**Computed maximum zone-centre phonon frequency without LO shift and formation energy for crystals that contain zinc**

For 11 crystals that contain zinc, the maximum zone-centre phonon frequency without LO shift and formation energy were calculated with PBEsol using GPAW 26.7.0. The results are tabulated below. The mean atomic mass in the table was not a calculated result but followed from the formula.

| crystal | max. phonon at Γ, no LO shift (cm⁻¹) | formation energy (eV/atom) | mean atomic mass (u) |
|---|---|---|---|
| ZnCu2Hg (Pmmm) | 202 | 0.00 | 98 |
| TiZn (CsCl type) | 234 | -0.21 | 57 |
| Zn4GeBr4 (P-43m) | 210 | -0.25 | 73 |
| CaLiZn2 (F-43m) | 312 | -0.12 | 44 |
| Zn4TeSe3 (P-43m) | 206 | -0.58 | 78 |
| Zn4Hg2Te3Se3 (P3m1) | 229 | -0.38 | 107 |
| ZnCdO2 (P-4m2) | 497 | -1.21 | 52 |
| MnZnS2 (P-3m1) | 275 | -0.47 | 46 |
| Zn4TeS3 (P3m1) | 336 | -0.66 | 61 |
| ZnPbTeSe (P3m1) | 193 | -0.32 | 120 |
| MgZn2CdO4 (P3m1) | 597 | -1.62 | 41 |

Across the table, the maximum zone-centre phonon frequency without LO shift ranged from 193 cm⁻¹ for ZnPbTeSe to 597 cm⁻¹ for MgZn2CdO4. In general, the mean atomic mass was lower where the maximum zone-centre phonon frequency without LO shift was higher. An exception appeared between Zn4Hg2Te3Se3 and Zn4TeSe3. The maximum zone-centre phonon frequency without LO shift was 229 cm⁻¹ for Zn4Hg2Te3Se3 and 206 cm⁻¹ for Zn4TeSe3, but the mean atomic mass was 107 u and 78 u, so the mean atomic mass of Zn4Hg2Te3Se3 was higher. The mean maximum zone-centre phonon frequency without LO shift was 209 cm⁻¹ for the 3 crystals that contain selenium and 333 cm⁻¹ for all other entries.